## Computed density and mean nearest-neighbour distance of crystals that contain zirconium

The table gives density and mean nearest-neighbour distance of 16 crystals that contain zirconium. These are calculated values, obtained with rigid-ion Morse in LAMMPS. Note on the mass column: it is taken from the formula and was not calculated.

```
crystal	density (g/cm³)	mean nearest-neighbour distance (Å)	mean atomic mass (u)
BaZrAl2O6 (R32)	5.75	2.001	37.85
ZrTi3O8 (Pm)	2.83	1.863	30.23
Zr2TiGeO8 (I-4)	5.55	1.844	35.91
ZrTi3O8 (P2/m)	4.55	1.953	30.23
SrCaZr2O6 (Fm-3m)	4.75	2.242	40.61
BaSc2ZrO6 (R32)	5.22	2.110	41.45
SrCaZrTiO6 (P-42_1m)	4.74	2.102	36.28
SrCaZrTiO6 (P4_2/m)	4.75	2.091	36.28
Ca2ZrTiO6 (I4/m)	4.26	2.063	31.52
Zr2SiSnO8 (Pmmm)	5.50	1.952	38.10
ZrSi2GeO8 (Cmm2)	4.97	1.854	29.00
Sr4ZrSn3O12 (P4/m)	6.06	2.169	49.49
ZrO2 (Pbcn)	5.40	2.080	41.07
Zr4GeO10 (Immm)	6.21	2.152	39.83
ZrSnO4 (Pmm2)	6.12	2.060	45.66
SrCaZr2O6 (Imm2)	4.95	2.161	40.61
```

SrCaZr2O6 (Fm-3m) has the largest mean nearest-neighbour distance in the table, at 2.242 Å. Zr2TiGeO8 has the smallest, at 1.844 Å. In most cases, a higher mean atomic mass goes with a larger mean nearest-neighbour distance. ZrSnO4 and Zr4GeO10 go against this. ZrSnO4 has the higher mean atomic mass (45.66 u against 39.83 u), yet its mean nearest-neighbour distance is smaller: 2.060 Å against 2.152 Å. Whether each of these crystals can actually be made is not shown by these calculations. Some are known only on paper.